### Calculated band gap and density of crystals of space group R-3m

Here we list 16 crystals of space group R-3m together with their band gap and density. The values are results of rSCAN calculations that we run in GPAW 26.7.0.

| crystal | band gap (eV) | density (g/cm³) |
|---|---|---|
| AuPt | 0.00 | 19.77 |
| IrRu | 0.00 | 17.58 |
| HfTaC2 | 0.00 | 13.59 |
| TaVC2 | 0.00 | 10.55 |
| TiTaC2 | 0.00 | 9.88 |
| Sb | 0.00 | 6.37 |
| GaAs | 0.46 | 5.16 |
| NaInSe2 | 1.48 | 5.11 |
| ScAgF4 | 2.88 | 4.89 |
| NaSbSe2 | 0.91 | 4.87 |
| KLuS2 | 2.70 | 4.70 |
| GaP | 1.02 | 4.05 |
| KInS2 | 2.49 | 3.80 |
| LaAlH6 | 2.90 | 3.73 |
| CsLaCl4 | 4.63 | 3.40 |
| LiScF4 | 6.65 | 3.22 |

The table shows a tendency for density to fall where band gap rises. Compare ScAgF4 with GaP: ScAgF4 has the larger band gap, 2.88 eV against 1.02 eV, while its density of 4.89 g/cm³ is higher than the 4.05 g/cm³ of GaP. At the top of the range for density stands AuPt with 19.77 g/cm³. At the bottom stands LiScF4 with 3.22 g/cm³. On average, the density comes to 11.34 g/cm³ for the 3 crystals that contain carbon and to 6.67 g/cm³ for the rest.